Below are CHGNet 0.3.0 results for 12 nitrogen-doped crystals. The calculations were run in the chgnet package and give the change in volume per atom and distance to the site's neighbours of each crystal.

```json
[
  {"crystal": "SrS", "crystal structure": "rock salt", "defect": "N-doped, cell of 32 atoms", "change in volume (%)": -2.346, "mean distance to neighbours (Å)": 2.774},
  {"crystal": "In2O3", "crystal structure": "Pbcn", "defect": "N-doped, cell of 40 atoms", "change in volume (%)": 0.018, "mean distance to neighbours (Å)": 2.201},
  {"crystal": "MgZnCdO3", "crystal structure": "P3m1", "defect": "N-doped, cell of 36 atoms", "change in volume (%)": 0.333, "mean distance to neighbours (Å)": 2.133},
  {"crystal": "Mg3Zn2O5", "crystal structure": "R-3m", "defect": "N-doped, cell of 40 atoms", "change in volume (%)": 0.396, "mean distance to neighbours (Å)": 2.116},
  {"crystal": "Zn2CdO3", "crystal structure": "P6_3mc", "defect": "N-doped, cell of 36 atoms", "change in volume (%)": 0.075, "mean distance to neighbours (Å)": 2.101},
  {"crystal": "LiCrO2", "crystal structure": "R-3m", "defect": "N-doped, cell of 28 atoms", "change in volume (%)": -0.454, "mean distance to neighbours (Å)": 2.093},
  {"crystal": "SiC", "crystal structure": "Pm", "defect": "N-doped, cell of 24 atoms", "change in volume (%)": 3.604, "mean distance to neighbours (Å)": 2.033},
  {"crystal": "Si5SnC6", "crystal structure": "P3m1", "defect": "N-doped, cell of 36 atoms", "change in volume (%)": -0.015, "mean distance to neighbours (Å)": 1.946},
  {"crystal": "TaNbAl2O8", "crystal structure": "Cm", "defect": "N-doped, cell of 36 atoms", "change in volume (%)": 0.129, "mean distance to neighbours (Å)": 1.874},
  {"crystal": "Al2Ga2GeO8", "crystal structure": "C2/m", "defect": "N-doped, cell of 26 atoms", "change in volume (%)": 1.224, "mean distance to neighbours (Å)": 1.801},
  {"crystal": "TiO2", "crystal structure": "Pnma", "defect": "N-doped, cell of 24 atoms", "change in volume (%)": -0.318, "mean distance to neighbours (Å)": 1.795},
  {"crystal": "K2Si2Pb2O7", "crystal structure": "P-3", "defect": "N-doped, cell of 26 atoms", "change in volume (%)": 0.254, "mean distance to neighbours (Å)": 1.711}
]
```

Within this set, the change in volume per atom does not follow the distance to the site's neighbours in any evident way. Of all crystals listed, N-doped SiC has the largest change in volume per atom (3.604 %). N-doped SrS has the smallest change in volume per atom (-2.346 %). Averaged over the 3 crystals that contain silicon, the change in volume per atom is 1.281 %. Averaged over the rest, it is -0.105 %.